The table lists mean nearest-neighbour distance and surface energy for 11 films with (10-10) faces, all calculated with PET-OMat-S in UPET.

\begin{tabular}{lrrrr}
\hline
crystal & crystal structure & film & mean nearest-neighbour distance (Å) & surface energy (J/m²) \\
\hline
Cs3BrCl2(10-10) & P-3m1 & 8.6 Å & 3.294 & 0.2 \\
ScHfSi(10-10) & P6\_3/mmc & 16.1 Å & 2.779 & 1.5 \\
MgTe(10-10) & P6\_3mc & 7.9 Å & 2.766 & 0.3 \\
ZnNiTe2(10-10) & P-3m1 & 14.6 Å & 2.655 & 0.2 \\
Al5Mo(10-10) & P6\_322 & 4.2 Å & 2.638 & 1.8 \\
CoPt(10-10) & R-3m & 4.6 Å & 2.453 & 2.0 \\
HfN(10-10) & NiAs type & 8.2 Å & 2.217 & 1.5 \\
TaMoN2(10-10) & P-3m1 & 7.4 Å & 2.128 & 1.9 \\
V2C(10-10) & CdI2 type & 5.0 Å & 1.975 & 3.1 \\
ScAl2Ga3N6(10-10) & P31m & 4.9 Å & 1.866 & 1.9 \\
Al5GaN6(10-10) & P31m & 9.4 Å & 1.858 & 2.2 \\
\hline
\end{tabular}

Sorting by surface energy roughly reverses the order by mean nearest-neighbour distance, with a higher surface energy usually meaning a smaller mean nearest-neighbour distance. Compared with ZnNiTe2(10-10), ScHfSi(10-10) has a higher surface energy, 1.5 J/m² against 0.2 J/m², and nevertheless a larger mean nearest-neighbour distance, 2.779 Å against 2.655 Å.